Below are 9 crystals that contain vanadium. Their volume per atom and elastic constant C13 were calculated using r2SCAN as implemented in the unnamed code.

| crystal | structure | volume per atom (Å³) | C13 (GPa) |
|---|---|---|---|
| VO2 | I4/mmm | 23.278 | 82.3 |
| V2MnCoBi2 | R3m | 17.266 | 124.6 |
| Nb2V2Si4As3P | I4mm | 14.988 | 75.9 |
| BiVO4 | P4/nbm | 12.603 | 112.7 |
| VSiC2 | P3m1 | 10.898 | 129.2 |
| TaNbV2C4 | P4/mmm | 10.200 | 138.0 |
| Ta2VN3 | P-6m2 | 10.089 | 141.5 |
| VW3N4 | P-6m2 | 9.792 | 239.9 |
| V2WCN2 | P3m1 | 9.239 | 137.7 |

On the whole, the elastic constant C13 is lower where the volume per atom is larger. Not every pair fits. Ta2VN3 has a volume per atom of 10.089 Å³ and V2WCN2 one of 9.239 Å³, yet the elastic constant C13 of Ta2VN3 (141.5 GPa) is higher than that of V2WCN2 (137.7 GPa). At the top end, VO2 reaches a volume per atom of 23.278 Å³, and at the bottom end V2WCN2 has 9.239 Å³. The mean volume per atom is 9.707 Å³ for the 3 crystals that contain nitrogen and 14.872 Å³ for the others.